**Calculated distance to the site's neighbours and maximum gap near the Fermi level of point defects in crystals that contain sulfur**

Each row gives the calculated distance to the site's neighbours and maximum gap near the Fermi level of one of 8 point defects in crystals that contain sulfur (r2SCAN, GPAW 26.7.0).

| crystal | crystal structure | defect | mean distance to neighbours (Å) | max. gap near the Fermi level (eV) |
|---|---|---|---|---|
| Zn2TeS | P3m1 | 25% Al | 2.6839 | 0.7 |
| ZnS | P3m1 | 12.5% Cl | 2.6725 | 1.0 |
| MoS2 | – | 12.5% I, sheet | 2.8712 | 1.1 |
| GaIn3Se3S | – | 16.7% Pb, sheet | 2.8210 | 0.8 |
| KCrS2 | R-3m | 25% Sr | 2.9890 | 1.4 |
| SnPb4S5 | Immm | 25% Li | 2.8381 | 0.4 |
| BaS | rock salt | 25% La | 3.1393 | 1.8 |
| InAgS2 | I-42d | 25% Zn | 2.3677 | 0.6 |

Broadly, distance to the site's neighbours and maximum gap near the Fermi level rise together, so a larger distance to the site's neighbours usually means a larger maximum gap near the Fermi level. SnPb4S5 with 25% Li goes against this: its distance to the site's neighbours is larger than that of ZnS with 12.5% Cl (2.8381 Å against 2.6725 Å), yet its maximum gap near the Fermi level is smaller (0.4 eV against 1.0 eV).